### Volume per atom, Young's modulus and density of crystals that contain magnesium: calculated values

For 11 crystals that contain magnesium, the volume per atom, Young's modulus and density were calculated with PET-OMat-S, using UPET. The results are collected in the following table.

| crystal | structure | volume per atom (Å³) | Young's modulus (GPa) | density (g/cm³) |
|---|---|---|---|---|
| GdMgCo4 | F-43m | 14.5 | 89.65 | 7.990 |
| MgNi2AgGe2 | Pmn2_1 | 15.3 | 57.33 | 7.128 |
| Mg2MnNi4RhC2 | I4/mmm | 11.5 | 216.26 | 6.717 |
| MgHfCu2O4 | P-6m2 | 12.3 | 71.87 | 6.629 |
| MgCdWGeO6 | R3 | 13.0 | 113.46 | 6.267 |
| Mg2Hg4SeS5 | P3m1 | 26.3 | 43.71 | 5.738 |
| Mg4BeCdTe6 | Cm | 32.6 | 38.31 | 4.182 |
| Mg3SbAs | Cmme | 26.6 | 58.49 | 3.364 |
| Mg4MnN4 | P-43m | 12.5 | 126.04 | 3.069 |
| MgBe3SeS3 | R3m | 17.1 | 99.95 | 2.744 |
| MgCl2 | P6_3/mmc | 26.5 | 30.28 | 1.988 |

In most cases, a crystal with a higher Young's modulus than another had a smaller volume per atom. One exception was MgCdWGeO6: its Young's modulus was higher than that of MgHfCu2O4 (113.46 GPa against 71.87 GPa), yet its volume per atom, 13.0 Å³, was larger than the 12.3 Å³ of MgHfCu2O4. The Young's modulus ranged from 30.28 GPa for MgCl2 to 216.26 GPa for Mg2MnNi4RhC2.